Below are the change in volume per atom and distance to the site's neighbours of 16 lead-doped crystals. These were computed, not measured. We used PET-OMat-S+D3(BJ) as run in UPET 0.3.1.

| crystal | crystal structure | defect | change in volume (%) | mean distance to neighbours (Å) |
|---|---|---|---|---|
| ScAlGa2N4 | P-42m | Pb-doped, cell of 32 atoms | 2.704 | 2.20 |
| AlGaIn2N4 | P3m1 | Pb-doped, cell of 48 atoms | 0.984 | 2.22 |
| CaLi6Cl8 | Fm-3m | Pb-doped, cell of 30 atoms | 12.539 | 3.03 |
| AlBPN | P-6m2 | Pb-doped, cell of 36 atoms | 1.701 | 2.09 |
| GaIn3Se4 | Cm | Pb-doped, +1% biaxial strain in the (10-10) plane, cell of 32 atoms | 1.188 | 2.84 |
| CsCuO | Cmcm | Pb-doped, cell of 36 atoms | 3.503 | 2.24 |
| Sr2NbAlO6 | Fm-3m | Pb-doped, cell of 40 atoms | 4.353 | 2.12 |
| GaInS2 | R3m | Pb-doped, cell of 28 atoms | 3.134 | 2.98 |
| Ga2In2Se3S | P3m1 | Pb-doped, +1% biaxial strain in the (0001) plane, cell of 32 atoms | 0.977 | 2.80 |
| GaIn3Sb2As2 | P3m1 | Pb-doped, cell of 32 atoms | 2.050 | 2.84 |
| Al5B2As5P2 | R3m | Pb-doped, cell of 42 atoms | 1.534 | 2.66 |
| YAl2N3 | P-3m1 | Pb-doped, cell of 24 atoms | 5.503 | 2.26 |
| Sr2ZrSnO6 | I4/m | Pb-doped, cell of 30 atoms | 0.270 | 2.76 |
| BiSe | P-3m1 | Pb-doped, cell of 36 atoms | −0.311 | 3.04 |
| Al3In2As5 | C2 | Pb-doped, cell of 30 atoms | 2.524 | 2.73 |
| Sc3InN4 | P2/c | Pb-doped, cell of 32 atoms | 1.162 | 2.36 |

In these crystals, the change in volume per atom did not follow the distance to the site's neighbours in any clear way. The change in volume per atom ranged from −0.311 % for Pb-doped BiSe to 12.539 % for Pb-doped CaLi6Cl8. By distance to the site's neighbours, Pb-doped CaLi6Cl8 and Pb-doped BiSe were almost twins, with 3.03 Å and 3.04 Å. By change in volume per atom they were not, with 12.539 % and −0.311 %.